### Computed degree of spin polarisation near the Fermi level and net spin moment per atom for crystals that contain tin

We calculated the degree of spin polarisation near the Fermi level and net spin moment per atom of 7 crystals that contain tin with SCAN, running the calculations in VASP 6.6.1. The table gathers the results. Before these calculations, the crystal structures had been relaxed with a different method, PBE. One column needs no calculation at all: the mean atomic mass comes straight from the formula.

\begin{tabular}{lrrrr}
\hline
crystal & structure & degree of spin polarisation (\%) & mean atomic mass (u) & net moment per atom (μB) \\
\hline
Sr2RuSnO6 & C2/m & 100 & 49 & 0.2 \\
Mn6AlSn & P-6m2 & 26 & 59 & 2.3 \\
Mn6GaSn & P-6m2 & 0 & 65 & 2.2 \\
Fe6SnAs & P-6m2 & 30 & 66 & 2.0 \\
Mn6InSn & P-6m2 & 46 & 70 & 2.4 \\
ZnCoNiSn & P4mm & 18 & 75 & 0.3 \\
Co3Ag3Sn2 & Pmm2 & 40 & 92 & 0.7 \\
\hline
\end{tabular}

The highest degree of spin polarisation near the Fermi level belongs to Sr2RuSnO6 (100 %), the lowest to Mn6GaSn (0 %). The degree of spin polarisation near the Fermi level and the net spin moment per atom do not follow each other in any clear way across these crystals.